Listed below are 10 films that contain nitrogen together with their work function and density of states near the Fermi level, as obtained from calculations with BLYP in SIESTA. The geometries were not optimized with the present method. They had been relaxed with PBEsol in advance.

| crystal | crystal structure | film | work function (eV) | DOS within 0.2 eV of the Fermi level (states/eV per atom) |
|---|---|---|---|---|
| ZrTiN2(110) | P4/mmm | 8.8 Å | 1.84 | 0.46 |
| HfMoN2(11-20) | P-6m2 | 6.0 Å | 3.31 | 0.93 |
| Ta2WMoN4(010) | Cm | 4.6 Å | 2.97 | 0.36 |
| HfN(001) | rock salt | 13.5 Å | 1.69 | 0.28 |
| TiTaCN(11-20) | R3m | 4.6 Å | 3.27 | 0.49 |
| TaNbN(11-20) | P3m1 | 7.8 Å | 2.90 | 0.62 |
| ZrTi4N5(100) | C2/m | 13.1 Å | 3.22 | 0.38 |
| HfTi2CN2(010) | Imm2 | 8.7 Å | 2.51 | 0.29 |
| HfTi2N3(10-10) | P-3m1 | 7.9 Å | 3.36 | 0.51 |
| MoN(10-10) | P6_3/mmc | 12.3 Å | 4.27 | 0.55 |

Ordering the crystals by work function shows that the density of states near the Fermi level mostly follows. Those with a larger work function usually have a higher density of states near the Fermi level. Against this tendency, TiTaCN(11-20) has a larger work function than TaNbN(11-20) (3.27 eV and 2.90 eV) but a lower density of states near the Fermi level (0.49 states/eV per atom and 0.62 states/eV per atom). The crystals HfMoN2(11-20) and HfTi2N3(10-10) have nearly the same work function (3.31 eV and 3.36 eV) but clearly different values of density of states near the Fermi level (0.93 states/eV per atom and 0.51 states/eV per atom).